# Shear modulus, minimum optical phonon frequency, elastic constant C44 and elastic constant C12 of crystals of four elements

The table lists shear modulus, minimum optical phonon frequency, elastic constant C44 and elastic constant C12 for 11 crystals of four elements. All values were calculated with GFN1-xTB in tblite 0.8.0.

| crystal | structure | shear modulus (GPa) | min. optical phonon at Γ (cm⁻¹) | C44 (GPa) | C12 (GPa) |
|---|---|---|---|---|---|
| B4SbAsP2 | R3m | 115.6 | 82 | 101 | 68.70 |
| B4SbAs2P | R3m | 114.6 | 82 | 100 | 71.19 |
| YGa6InN8 | P-42m | 35.6 | 60 | 39 | 73.20 |
| AlGa7Sb2As6 | R3 | 30.1 | 51 | 31 | 33.04 |
| Ga3In3AsP5 | P3m1 | 25.7 | 22 | 21 | 49.34 |
| Al3In3AsP5 | P3m1 | 26.4 | 28 | 21 | 49.46 |
| Ga5InSbAs5 | P3m1 | 24.8 | 23 | 20 | 44.45 |
| Al2In3As3P2 | R3m | 19.2 | 17 | 16 | 51.00 |
| NbW2MoS8 | P-6m2 | 27.1 | 13 | 7 | 40.39 |
| TaWMo2S8 | P3m1 | 26.3 | 14 | 7 | 44.24 |
| TaWMo2S8 | P-6m2 | 26.2 | 12 | 7 | 44.47 |

Look at shear modulus and minimum optical phonon frequency side by side. A higher shear modulus usually comes with a higher minimum optical phonon frequency. One exception is NbW2MoS8 compared with Ga5InSbAs5. The shear modulus of NbW2MoS8 is higher (27.1 GPa against 24.8 GPa). Its minimum optical phonon frequency, 13 cm⁻¹, is still lower than the 23 cm⁻¹ of Ga5InSbAs5. Of all the crystals here, B4SbAsP2 has the highest shear modulus. Its value is 115.6 GPa. The lowest shear modulus is that of Al2In3As3P2, 19.2 GPa. Split the table in two. The 4 crystals that contain antimony average 71.3 GPa in shear modulus, the others 26.6 GPa.